### Calculated Debye temperature, density, elastic constant C11 and Young's modulus of crystals of space group P6_3/mmc

The table lists the calculated Debye temperature, density, elastic constant C11 and Young's modulus of 13 crystals of space group P6_3/mmc, obtained with MACE-MPA-0 in MACE 0.3.16.

```
crystal,elastic Debye temperature (K),density (g/cm³),C11 (GPa),Young's modulus (GPa)
LuTaN2,554.4,13.9,585.7,495
Ti3AlC2,697.4,4.2,343.7,250
Ta2Ga,289.8,14.1,332.0,188
ThHfPd6,287.0,12.5,264.9,165
Cu3Ir,286.3,12.6,245.1,136
MgHfSi,370.6,7.3,172.4,156
ScAuSn,253.1,9.6,167.9,110
GdAlHg,249.2,9.2,148.1,105
GdCdHg,194.2,10.4,121.0,78
Ti2InGe,269.5,6.1,105.1,77
SrAlSn,270.4,4.5,94.8,70
BaAuBi,150.8,9.0,71.5,49
RbBiTe2,138.1,5.7,36.9,29
```

Crystals with a higher Debye temperature generally have a higher Young's modulus. SrAlSn departs from this: its Debye temperature is higher than that of GdAlHg (270.4 K against 249.2 K), yet its Young's modulus is lower (70 GPa against 105 GPa). Of the crystals listed, Ti3AlC2 has the highest Debye temperature (697.4 K) and RbBiTe2 the lowest Debye temperature (138.1 K).